Calculated density of states near the Fermi level and mean nearest-neighbour distance of crystals that contain tungsten

For 12 crystals that contain tungsten, the density of states near the Fermi level and mean nearest-neighbour distance given here were obtained from PBEsol calculations carried out with CP2K. The mean atomic mass is fixed by the formula of each crystal and is therefore not a calculated quantity.

```
crystal           DOS within 0.2 eV of the Fermi level (states/eV per atom)  mean atomic mass (u)  mean nearest-neighbour distance (Å)
NbW (Cmme)                                                             0.60                 138.4                                2.733
WMo (Imma)                                                             0.52                 139.9                                2.725
VW3 (Fm-3m)                                                            0.42                 150.6                                2.691
CuW (R-3m)                                                             0.60                 123.7                                2.678
V2FeW (Heusler)                                                        0.61                  85.4                                2.555
CoCuW (P3_112)                                                         0.97                 102.1                                2.519
CoWSi (P3_112)                                                         0.78                  90.3                                2.471
HfAl2W3C2 (P3m1)                                                       0.40                 101.0                                2.289
WN (NiAs type)                                                         0.38                  98.9                                2.171
TiWC (P3m1)                                                            0.33                  81.2                                2.106
RuWN2 (P3m1)                                                           0.56                  78.2                                2.010
TaWN2 (P3m1)                                                           0.77                  98.2                                1.958
```

The mean atomic mass and the mean nearest-neighbour distance tend to rise together: where the mean atomic mass is higher, the mean nearest-neighbour distance is mostly larger too. The tendency does not hold for every pair. HfAl2W3C2 has the higher mean atomic mass (101.0 u against 85.4 u for V2FeW), yet its mean nearest-neighbour distance of 2.289 Å is smaller than that of V2FeW, at 2.555 Å. A further exception concerns VW3 and NbW: VW3 has the higher mean atomic mass of the two, 150.6 u against 138.4 u, yet its mean nearest-neighbour distance is smaller than that of NbW, with 2.691 Å compared with 2.733 Å. Among the entries, NbW has the largest mean nearest-neighbour distance at 2.733 Å, while TaWN2 has the smallest, at 1.958 Å.